**Mean nearest-neighbour distance, density and minimum direct gap in a set of crystals that contain arsenic**

Using HSE06 in VASP 6.6.1, the mean nearest-neighbour distance, density and minimum direct gap were calculated for 12 crystals that contain arsenic, and these values make up the table below.

\begin{tabular}{lrrr}
\hline
crystal & mean nearest-neighbour distance (Å) & density (g/cm³) & minimum direct gap (eV) \\
\hline
Sc4ZnAs4S (R3m) & 2.545 & 3.570 & 2.1 \\
CaSiAs2 (I-42d) & 2.492 & 3.747 & 2.1 \\
AsNO (Cc) & 1.732 & 3.816 & 4.8 \\
YAsO3 (R3m) & 1.873 & 4.044 & 5.8 \\
MgBe2As2 (P-3m1) & 2.381 & 4.048 & 3.2 \\
Al3CuAs2Te2 (P-4m2) & 2.514 & 4.540 & 1.6 \\
GaBAsP (R3m) & 2.094 & 4.589 & 2.0 \\
Ca8Bi3AsO2 (Amm2) & 2.674 & 4.841 & 1.9 \\
BAs (zinc blende) & 2.066 & 5.246 & 4.1 \\
Ga4SbAs3 (P-43m) & 2.495 & 5.344 & 0.8 \\
Ga4BiAs3 (P-43m) & 2.510 & 5.958 & 0.3 \\
Ba2AuAs (Heusler) & 3.460 & 7.116 & 1.3 \\
\hline
\end{tabular}

- The density ranges from 3.570 g/cm³ for Sc4ZnAs4S, which has the lowest density, up to 7.116 g/cm³ for Ba2AuAs, which has the highest density.
- In most cases, the crystals with a larger minimum direct gap are the ones whose density is lower, so the two properties tend to change in opposite directions.
- An example that breaks the trend is YAsO3, whose minimum direct gap of 5.8 eV is larger than the 2.1 eV of Sc4ZnAs4S, but whose density of 4.044 g/cm³ is higher than the 3.570 g/cm³ of Sc4ZnAs4S.